All 6 crystals of space group Pm-3m that contain bromine in the table were run with PBE in SIESTA 5.4.2, and the columns give transverse speed of sound, Young's modulus, Poisson's ratio and band gap.

| crystal | transverse speed of sound (km/s) | Young's modulus (GPa) | Poisson's ratio | band gap (eV) |
|---|---|---|---|---|
| K4H3Br | 2.3 | 22 | 0.234 | 3.25 |
| Li4IBr3 | 2.2 | 42 | 0.226 | 4.75 |
| Na4Br3F | 2.1 | 33 | 0.256 | 4.22 |
| Li4I3Br | 2.0 | 38 | 0.229 | 4.30 |
| K4HBr3 | 1.8 | 19 | 0.266 | 3.33 |
| Cu4Br3Cl | 1.4 | 29 | 0.405 | 0.30 |

Mostly, the crystals with a higher Poisson's ratio show a smaller band gap. Not every crystal follows the trend. For Na4Br3F the Poisson's ratio is 0.256, higher than the 0.234 of K4H3Br, and still its band gap (4.22 eV) is larger than that of K4H3Br (3.25 eV). For Cu4Br3Cl the band gap is 0.30 eV, the smallest in the set, whereas Li4IBr3 reaches 4.75 eV, the largest.